Point defects in crystals that contain tantalum: outward shift of the neighbours, defect formation energy and maximum shift of a host atom

Here we collect 9 point defects in crystals that contain tantalum together with their outward shift of the neighbours, defect formation energy and maximum shift of a host atom. Every value was calculated with PET-OMat-S, using UPET 0.3.1.

```
crystal     crystal structure                                                                                                    defect  mean outward shift of neighbours (Å)  defect formation energy (eV)  max. shift of a host atom (Å)
ScTaFe3Pt3              P-4m2  Fe-on-Pt antisite (next to 4 Fe, 4 Pt and 4 Sc), −1% biaxial strain in the (001) plane, cell of 32 atoms                                 -0.02                           1.8                          0.052
TaNbN                    P3m1                                                                       Nb-on-Ta antisite, cell of 27 atoms                                  0.03                           0.1                          0.030
TaWSi4                   Cmmm                                                                        Ta-on-W antisite, cell of 36 atoms                                  0.02                          -0.3                          0.027
TiTaAl2                  C2/m                                         Ta-on-Al antisite (next to 4 Al, 4 Ta and 4 Ti), cell of 36 atoms                                  0.00                           0.8                          0.040
ZrTa2Si6                 C222                                                                              Zr vacancy, cell of 35 atoms                                 -0.10                           3.8                          0.148
TaMoN2               P6_3/mmc                                                                               N vacancy, cell of 31 atoms                                  0.01                           3.1                          0.036
TaW2Mo2N5                P3m1                                                                Mo vacancy (site 1 of 2), cell of 39 atoms                                  0.00                          -1.1                          0.152
Ta3NbC4                 Pm-3m                                                                              Nb vacancy, cell of 31 atoms                                 -0.02                           3.5                          0.053
Lu2TaNbO8                  P2                                                         Nb-on-Lu antisite (site 2 of 2), cell of 24 atoms                                 -0.03                           5.4                          0.203
```

The outward shift of the neighbours ranges from -0.10 Å for the Zr vacancy in ZrTa2Si6 up to 0.03 Å for the Nb-on-Ta antisite in TaNbN. As a rule of thumb, a larger outward shift of the neighbours goes with a smaller maximum shift of a host atom in this table, with some exceptions.

The Mo vacancy in TaW2Mo2N5 and the Fe-on-Pt antisite in ScTaFe3Pt3 go against this. Although the Mo vacancy in TaW2Mo2N5 has the larger outward shift of the neighbours of the two (0.00 Å and -0.02 Å), its maximum shift of a host atom of 0.152 Å is larger than the 0.052 Å of the Fe-on-Pt antisite in ScTaFe3Pt3. The mean outward shift of the neighbours is 0.01 Å for the 3 crystals that contain nitrogen and -0.03 Å for all the others. The defects are neutral, and their energies refer to atoms exchanged with the pure elements.